## Calculated c-axis lattice thermal conductivity at 300 K, effective hole mass, effective electron mass and lattice parameter a of crystals of space group P3m1 that contain selenium

Each row of the table is one of 17 crystals of space group P3m1 that contain selenium. The columns give the c-axis lattice thermal conductivity at 300 K, effective hole mass, effective electron mass and lattice parameter a. All entries were obtained with r2SCAN in the unnamed code.

```
crystal      c-axis lattice thermal conductivity at 300 K (W/(m K))  hole mass (mₑ)  electron mass (mₑ)  a (Å)
Zn6SeS5                                                       14.86             0.5                0.19  3.838
MgZn5Se2S4                                                     9.13             0.4                0.19  3.904
Zn3CdSeS3                                                      8.26             0.4                0.17  3.934
Zn3CdSe2S2                                                     6.88             0.4                0.15  3.969
Zn5CdSe2S4                                                     6.72             0.4                0.17  3.924
Zn4Te2SeS                                                      6.63             0.3                0.15  4.124
Cd6SeS5                                                        6.19             0.5                0.15  4.192
Zn3Cd3Se2S4                                                    5.83             0.4                0.15  4.038
Zn6Te3Se2S                                                     5.76             0.3                0.15  4.134
Mg2ZnCdSe4                                                     4.65             0.5                0.16  4.189
MgCd3Te2Se2                                                    4.23             0.3                0.13  4.472
Zn3CdTe2Se2                                                    3.57             0.3                0.11  4.224
ZnCdSe2                                                        3.35             0.3                0.11  4.153
MgCd5Te4Se2                                                    3.05             0.3                0.12  4.528
Cd4Te2SeS                                                      3.04             0.3                0.10  4.446
Zn2Cd2Te3Se                                                    2.26             0.3                0.11  4.385
Zn5HgSe2S4                                                     0.98             0.5                0.16  3.927
```

No crystal in the table exceeds the c-axis lattice thermal conductivity at 300 K of Zn6SeS5, which is 14.86 W/(m K). None falls below that of Zn5HgSe2S4, which is 0.98 W/(m K). Crystals with a higher c-axis lattice thermal conductivity at 300 K mostly have a larger effective electron mass as well. MgCd3Te2Se2 and Zn5HgSe2S4 go against this tendency. MgCd3Te2Se2 has the higher c-axis lattice thermal conductivity at 300 K, 4.23 W/(m K) against 0.98 W/(m K). Yet its effective electron mass is smaller, 0.13 mₑ against 0.16 mₑ.